Films that contain zinc: surface energy, work function and mean nearest-neighbour distance

This table collects calculated surface energy, work function and mean nearest-neighbour distance for 10 films that contain zinc, obtained with PBEsol as implemented in VASP 6.6.1.

```
crystal          crystal structure    film  surface energy (J/m²)  work function (eV)  mean nearest-neighbour distance (Å)
Zn2Al3(001)                   Immm  14.1 Å                    1.0                 4.1                                 2.75
ZnSiP2(11-20)                 P3m1   5.6 Å                    0.7                 5.5                                 2.23
ZnCdPt2(110)                P4/mmm   8.2 Å                    1.6                 4.7                                 2.64
MgZnO2(010)                   Cmmm   7.8 Å                    3.2                 5.1                                 1.90
TiZnPd2(110)                P4/mmm   9.1 Å                    1.4                 4.4                                 2.60
ZnInNiBi(11-20)               P3m1   6.4 Å                    0.8                 4.4                                 2.54
TiZn3(111)              Cu3Au type   8.9 Å                    1.6                 4.1                                 2.62
ZnCuO2(11-20)                 P3m1   4.8 Å                    1.0                 5.5                                 1.86
Zn2Cu5(001)                   C2/m  11.6 Å                    1.8                 4.6                                 2.48
ZnAg3(0001)               P6_3/mmc   6.9 Å                    1.0                 4.6                                 2.80
```

There is a tendency for the mean nearest-neighbour distance to be smaller where the work function is larger. One case against the tendency: ZnCdPt2(110), with a larger work function than ZnInNiBi(11-20) (4.7 eV against 4.4 eV), has a mean nearest-neighbour distance of 2.64 Å, which is larger than the 2.54 Å of ZnInNiBi(11-20).